Entropies at 298 K of crystals of space group P4/mmm

For 18 crystals of space group P4/mmm, we calculated the entropies at 298 K with PET-OMAD-S, running UPET 0.3.1. Here is what came out. The mean atomic mass in the table follows from the formula alone, so no calculation was needed for it.

| crystal | mean atomic mass (u) | entropy at 298 K (J/(K·mol of atoms)) |
|---|---|---|
| TiVC2 | 30.7 | 13.65 |
| LuTiH4 | 37.8 | 11.41 |
| RbKF2 | 40.6 | 38.22 |
| CoRuSi2 | 54.0 | 25.91 |
| TiGa | 58.8 | 29.79 |
| NiCu | 61.1 | 28.80 |
| TiTaCN | 63.7 | 19.02 |
| ScAlRh2 | 69.4 | 27.72 |
| CaPbS2 | 77.8 | 37.07 |
| TiNbRu6 | 93.4 | 33.15 |
| SrCaTe2 | 95.7 | 43.63 |
| HfTaC2 | 95.9 | 20.31 |
| HfTa3C4 | 96.2 | 21.68 |
| Cd3SnSe4 | 96.5 | 46.17 |
| SrAg | 97.7 | 50.71 |
| AlCuPt2 | 120.2 | 34.15 |
| CaPbTe2 | 125.6 | 48.45 |
| AgAu | 152.4 | 44.18 |

At the top end of the entropy at 298 K column is SrAg (50.71 J/(K·mol of atoms)), and at the bottom end is LuTiH4 (11.41 J/(K·mol of atoms)). On the whole, the mean atomic mass follows the entropy at 298 K upward, although some crystals may not fit the trend. A case that breaks the pattern is RbKF2 next to HfTaC2. Its entropy at 298 K is higher, 38.22 J/(K·mol of atoms) compared with 20.31 J/(K·mol of atoms), and still its mean atomic mass is lower, 40.6 u compared with 95.9 u. If we take only the 4 crystals that contain carbon, their mean entropy at 298 K is 18.66 J/(K·mol of atoms), while the rest of the table averages 35.67 J/(K·mol of atoms). With an entropy at 298 K of 43.63 J/(K·mol of atoms) for SrCaTe2 and 44.18 J/(K·mol of atoms) for AgAu, the two are close, yet the mean atomic mass is 95.7 u for SrCaTe2 and 152.4 u for AgAu.